The table below lists the mean nearest-neighbour distance, elastic constant C12 and elastic constant C33 of 8 crystals of space group P4/nmm. All values were calculated with PBE in CP2K.

| crystal | mean nearest-neighbour distance (Å) | C12 (GPa) | C33 (GPa) |
|---|---|---|---|
| WSiAs | 2.579 | 145.6 | 280.1 |
| ZrSeO | 2.449 | 123.9 | 195.3 |
| PdIrGe | 2.457 | 120.2 | 249.7 |
| LaHS | 2.655 | 64.6 | 90.1 |
| CdPtPb | 2.876 | 61.9 | 97.9 |
| ZrSiSe | 2.705 | 57.5 | 53.7 |
| LaAgBiSb | 3.111 | 45.7 | 69.0 |
| NaSnSb | 3.115 | 20.2 | 31.2 |

There is a general tendency for a higher elastic constant C12 to go with a higher elastic constant C33. Do not expect it to hold for every pair. A case that breaks the pattern is ZrSeO. Its elastic constant C12 of 123.9 GPa is higher than the 120.2 GPa of PdIrGe, and yet its elastic constant C33, at 195.3 GPa, is lower than the 249.7 GPa of PdIrGe.